For 7 crystals that contain cobalt, the maximum atomic spin moment and density of states near the Fermi level were calculated with TPSS using Quantum ESPRESSO, and the results are collected in the table below. Before these calculations, all structures were relaxed using PBE.

```
crystal           max. spin moment of an atom (μB)  DOS within 0.2 eV of the Fermi level (states/eV per atom)
CoPd3B2 (Fmm2)                                 0.0                                                      0.698
CoNi3B2 (Fmm2)                                 1.0                                                      0.658
TiCo (CsCl type)                               1.1                                                      0.731
Fe3CoB4 (Pm)                                   1.5                                                      0.632
CoPt (P4/mmm)                                  2.0                                                      0.956
FeCoP (Amm2)                                   2.1                                                      0.396
MnCo2Ni (Pmma)                                 3.1                                                      1.131
```

For this set of crystals, the maximum atomic spin moment neither rises nor falls consistently with the density of states near the Fermi level. Of the crystals in the table, 3 contain boron. Their mean maximum atomic spin moment is 0.8 μB, whereas that of the rest is 2.1 μB. At the top of the range for maximum atomic spin moment is MnCo2Ni, with 3.1 μB. At the bottom is CoPd3B2, with 0.0 μB.